Calculated band gap and surface energy for films with (10-10) faces that contain cadmium

The table lists band gap and surface energy for 10 films with (10-10) faces that contain cadmium, calculated with PBEsol in GPAW.

```
crystal                crystal structure    film  band gap (eV)  surface energy (J/m²)
Mg10CdPb(10-10)                    P-62m   9.5 Å          0.000                  0.746
Cd3Se2S(10-10)                     P-3m1   6.8 Å          0.431                  0.590
La2CdPd4Pb(10-10)                  P-3m1   8.1 Å          0.000                  1.328
CdPbS2(10-10)                       R-3m   4.6 Å          1.341                  0.387
Cd(10-10)                            hcp  12.7 Å          0.000                  0.564
CdTe(10-10)                       P3_121  13.1 Å          0.567                  0.479
ZnBe3Cd2Te3Se3(10-10)               P31m  18.3 Å          1.526                  0.342
CdHgS2(10-10)                     P6_3mc   7.2 Å          0.817                  0.436
CdAuSn2(10-10)                     P-3m1   3.9 Å          0.000                  0.507
Al2CdPt(10-10)                     P-3m1   3.6 Å          0.000                  1.115
```

There is a tendency for the surface energy to be lower in crystals whose band gap is larger. Compare Cd3Se2S(10-10) with CdAuSn2(10-10). With 0.431 eV, Cd3Se2S(10-10) has a larger band gap than CdAuSn2(10-10) (0.000 eV), and still its surface energy of 0.590 J/m² is higher than that of CdAuSn2(10-10), which is 0.507 J/m².